**Formation energy, transverse speed of sound, bulk modulus and volume per atom across crystals that contain tellurium**

Below you'll find 12 crystals that contain tellurium with their formation energy, transverse speed of sound, bulk modulus and volume per atom. These are calculated values. The method was PET-OMat-S, run in UPET.

```
crystal	structure	formation energy (eV/atom)	transverse speed of sound (km/s)	bulk modulus (GPa)	volume per atom (Å³)
CaTe	rock salt	-1.6550	2.4	39	32.762
Ge2SnTe2Se	P-3m1	-0.1725	2.1	46	27.346
HfTiTe2	P-62m	-0.6375	2.6	96	22.646
Al3In5Te8	C2	-0.3010	1.5	20	32.338
Zn2CdHgTe2Se2	Pc	-0.4594	1.7	42	29.888
AlInCdTe2S2	C2	-0.5983	1.9	28	30.407
Mg2Hg6Te6SeS	R3m	-0.3473	1.4	34	33.972
Cd2HgTe2S	P3m1	-0.3769	1.5	38	32.974
Ga2NiTe4	P-42m	-0.2187	1.4	31	29.657
CaLuScTe2Se2	P2/m	-1.5980	2.2	39	29.713
Zn4Be2Te2Se3S	Cm	-0.5783	2.4	55	22.810
PdSnTe2S2	P2/m	-0.1989	1.6	30	25.393
```

- The bulk modulus ranges from 20 GPa for Al3In5Te8 to 96 GPa for HfTiTe2.
- Crystals with a higher transverse speed of sound mostly have a higher bulk modulus as well. It is a tendency, not a strict rule.
- Compare AlInCdTe2S2 with Cd2HgTe2S. AlInCdTe2S2 has the higher transverse speed of sound of the two, 1.9 km/s against 1.5 km/s. Its bulk modulus is still lower, 28 GPa against 38 GPa.